### Crystals of space group R-3m: basal-plane Drude plasma energy, c-axis phonon-limited resistivity at 300 K and formation energy

The table below gives the basal-plane Drude plasma energy, c-axis phonon-limited resistivity at 300 K and formation energy of 9 crystals of space group R-3m, calculated with r2SCAN in the unnamed plane-wave code.

```
crystal   basal-plane Drude plasma energy (eV)  c-axis phonon-limited resistivity at 300 K (μΩ cm)  formation energy (eV/atom)
IrRu                                     10.21                                                 6.9                       −0.01
RhIr                                      9.97                                                 5.9                       −0.02
InCuSn                                    7.25                                                 8.1                       −0.01
Mg2InN                                    6.10                                               206.9                       −0.56
LaHfN2                                    5.62                                                31.6                       −1.78
TaSiC2                                    5.59                                                17.9                        0.09
NbAlC2                                    4.74                                                56.2                       −0.18
CoPdO2                                    4.62                                               961.2                       −1.08
Hf2Al3Ir                                  3.94                                                19.3                       −0.78
```

At 10.21 eV, the basal-plane Drude plasma energy of IrRu exceeds that of every other entry, and at 3.94 eV, the basal-plane Drude plasma energy of Hf2Al3Ir is below all the rest. As a rule, though not without exceptions, the crystals with a higher basal-plane Drude plasma energy are those with a lower c-axis phonon-limited resistivity at 300 K. Mg2InN and Hf2Al3Ir illustrate an exception: the basal-plane Drude plasma energy of Mg2InN (6.10 eV) is higher than that of Hf2Al3Ir (3.94 eV), but the c-axis phonon-limited resistivity at 300 K of Mg2InN (206.9 μΩ cm) is higher than that of Hf2Al3Ir (19.3 μΩ cm). Among the crystals that contain iridium, 3 in all, the mean basal-plane Drude plasma energy comes to 8.04 eV, whereas the other entries give a mean of 5.65 eV.